# Mean nearest-neighbour distance, density of states near the Fermi level and formation energy of crystals of space group P2/m

Listed here are 10 crystals of space group P2/m together with their mean nearest-neighbour distance, density of states near the Fermi level and formation energy. The values come from PBE calculations run in CP2K.

| crystal | mean nearest-neighbour distance (Å) | DOS within 0.2 eV of the Fermi level (states/eV per atom) | formation energy (eV/atom) |
|---|---|---|---|
| Y4SbClO4 | 2.42 | 0.051 | -2.90 |
| CaZn2AsP | 2.55 | 0.266 | -0.41 |
| TiTa2VB4 | 2.22 | 0.267 | -0.55 |
| Ta3WN4 | 2.22 | 0.348 | -0.88 |
| HfTiNb2N4 | 2.18 | 0.413 | -1.47 |
| ReMoTe2C2 | 2.27 | 0.490 | 0.79 |
| TaMo7 | 2.74 | 0.558 | -0.05 |
| AlW3 | 2.70 | 0.648 | 0.06 |
| TiTa2VSi4 | 2.50 | 0.684 | -0.16 |
| TiNb3 | 2.83 | 1.569 | 0.01 |

On the whole, the formation energy and the density of states near the Fermi level rise together: a higher formation energy mostly goes with a higher density of states near the Fermi level. The trend does not hold for CaZn2AsP and HfTiNb2N4. Although CaZn2AsP has a higher formation energy (-0.41 eV/atom versus -1.47 eV/atom), its density of states near the Fermi level is lower, at 0.266 states/eV per atom compared with 0.413 states/eV per atom.